# Films that contain aluminium: work function, density of states near the Fermi level and mean nearest-neighbour distance

The table below lists work function, density of states near the Fermi level and mean nearest-neighbour distance for 12 films that contain aluminium, all calculated at the PBEsol level with VASP.

<table>
<tr><th>crystal</th><th>crystal structure</th><th>film</th><th>work function (eV)</th><th>DOS within 0.2 eV of the Fermi level (states/eV per atom)</th><th>mean nearest-neighbour distance (Å)</th></tr>
<tr><td>Al4Ag(100)</td><td>C2/m</td><td>12.3 Å</td><td>4.4</td><td>0.4</td><td>2.81</td></tr>
<tr><td>Y5Mn5Al3Pb2(100)</td><td>–</td><td>10 Å, Pb at the surface</td><td>3.7</td><td>0.9</td><td>2.61</td></tr>
<tr><td>Al2CoNi(100)</td><td>P2_1</td><td>4.6 Å</td><td>4.7</td><td>0.8</td><td>2.34</td></tr>
<tr><td>AlGaInAu2(0001)</td><td>–</td><td>13 Å, Al at the surface</td><td>4.2</td><td>0.4</td><td>2.61</td></tr>
<tr><td>TaAlRu2(110)</td><td>P4/mmm</td><td>6.5 Å</td><td>4.8</td><td>0.8</td><td>2.59</td></tr>
<tr><td>AlIn2P3(10-10)</td><td>P-3m1</td><td>9.8 Å</td><td>4.5</td><td>0.3</td><td>2.51</td></tr>
<tr><td>TiAl(110)</td><td>P4/mmm</td><td>11.9 Å</td><td>4.1</td><td>0.9</td><td>2.77</td></tr>
<tr><td>Al2FeIr(110)</td><td>Heusler</td><td>8.3 Å</td><td>4.9</td><td>0.9</td><td>2.51</td></tr>
<tr><td>Y2AlB6(11-20)</td><td>–</td><td>10 Å, Al at the surface</td><td>5.2</td><td>0.3</td><td>2.04</td></tr>
<tr><td>ZnAl2(10-10)</td><td>CdI2 type</td><td>14.5 Å</td><td>4.2</td><td>0.3</td><td>2.70</td></tr>
<tr><td>Sc9Al2In(111)</td><td>–</td><td>8 Å, Al at the surface</td><td>3.7</td><td>1.5</td><td>3.07</td></tr>
<tr><td>TaAl2Pt(010)</td><td>Pmc2_1</td><td>5.7 Å</td><td>4.0</td><td>1.1</td><td>2.60</td></tr>
</table>

- Among these crystals, Sc9Al2In(111) has the largest mean nearest-neighbour distance (3.07 Å) and Y2AlB6(11-20) the smallest (2.04 Å).
- Where the mean nearest-neighbour distance is larger, the work function is usually smaller.
- Against this trend, Al4Ag(100) has a larger mean nearest-neighbour distance than TaAl2Pt(010) (2.81 Å and 2.60 Å), but its work function of 4.4 eV is larger than the 4.0 eV of TaAl2Pt(010).
- The mean nearest-neighbour distance of Y5Mn5Al3Pb2(100) (2.61 Å) is close to that of TaAlRu2(110) (2.59 Å), but the work function is not: 3.7 eV compared with 4.8 eV.